For 11 crystals of two elements we calculated the band gaps with G0W0@PBE, using VASP, and the results are collected in the table below. Before the calculations, the structures were relaxed with a different method, r2SCAN. Unlike the other columns, the mean atomic mass comes straight from the chemical formula and was not calculated.

\begin{tabular}{lrrr}
\hline
crystal & structure & mean atomic mass (u) & band gap (eV) \\
\hline
VRe & CsCl type & 119 & 0.0 \\
VCr & CsCl type & 51 & 0.0 \\
YSe & rock salt & 84 & 0.0 \\
AgI & rock salt & 117 & 1.5 \\
GaN & zinc blende & 42 & 2.9 \\
SrC2 & I4/mmm & 37 & 3.5 \\
Na2Se & antifluorite & 42 & 3.7 \\
ZrO2 & P4\_2/mnm & 41 & 5.1 \\
ZrO2 & P2\_1/c & 41 & 5.1 \\
KI & CsCl type & 83 & 5.3 \\
CaF2 & fluorite & 26 & 10.5 \\
\hline
\end{tabular}

The mean atomic mass tends to run against the band gap, being lower for most crystals whose band gap is larger. KI and SrC2 run against this tendency. Although the band gap of KI is larger, 5.3 eV as against 3.5 eV, its mean atomic mass (83 u) is higher than that of SrC2 (37 u).